For 15 crystals that contain aluminium, the table reports the elastic constant C33, mean nearest-neighbour distance and shear modulus as calculated with r2SCAN in the unnamed plane-wave code.

<table>
<tr><th>crystal</th><th>C33 (GPa)</th><th>mean nearest-neighbour distance (Å)</th><th>shear modulus (GPa)</th></tr>
<tr><td>AlAg (R-3m)</td><td>202.0</td><td>2.79</td><td>28.2</td></tr>
<tr><td>Al2GaInSb4 (P-4m2)</td><td>79.6</td><td>2.69</td><td>29.9</td></tr>
<tr><td>Al4GeSb2Se (I-42m)</td><td>90.2</td><td>2.53</td><td>33.5</td></tr>
<tr><td>Zn2AlCu5 (I4/mmm)</td><td>156.8</td><td>2.56</td><td>47.8</td></tr>
<tr><td>TiAlAg2 (P4/mmm)</td><td>134.1</td><td>2.78</td><td>48.1</td></tr>
<tr><td>GaAlP2 (P3m1)</td><td>193.5</td><td>2.36</td><td>53.2</td></tr>
<tr><td>Al2PN (R3m)</td><td>300.4</td><td>2.03</td><td>66.7</td></tr>
<tr><td>Al4Ni3Ag (P4/mmm)</td><td>204.1</td><td>2.50</td><td>68.8</td></tr>
<tr><td>Nb3Al2W3 (R32)</td><td>309.1</td><td>2.61</td><td>89.1</td></tr>
<tr><td>YAlInN3 (P3m1)</td><td>406.2</td><td>2.24</td><td>93.6</td></tr>
<tr><td>TaAl5CuW (P4/mmm)</td><td>312.0</td><td>2.67</td><td>100.4</td></tr>
<tr><td>TaAlO4 (I4_1/amd)</td><td>463.5</td><td>1.77</td><td>102.8</td></tr>
<tr><td>Mo2AlC (P-6m2)</td><td>409.4</td><td>2.32</td><td>123.8</td></tr>
<tr><td>HfAl2W3C2 (P3m1)</td><td>341.0</td><td>2.30</td><td>125.0</td></tr>
<tr><td>Nb3AlC2 (P6_3/mmc)</td><td>352.6</td><td>2.31</td><td>145.4</td></tr>
</table>

- The mean nearest-neighbour distance ranges from 1.77 Å for TaAlO4 to 2.79 Å for AlAg.
- The mean nearest-neighbour distance and the elastic constant C33 mostly run in opposite directions: a larger mean nearest-neighbour distance usually comes with a lower elastic constant C33.
- TaAl5CuW runs against this trend. Its mean nearest-neighbour distance is larger than that of GaAlP2 (2.67 Å against 2.36 Å), yet its elastic constant C33 is higher (312.0 GPa against 193.5 GPa).
- A similar mean nearest-neighbour distance does not mean a similar elastic constant C33: Al2GaInSb4 has 2.69 Å and 79.6 GPa, TaAl5CuW has 2.67 Å and 312.0 GPa.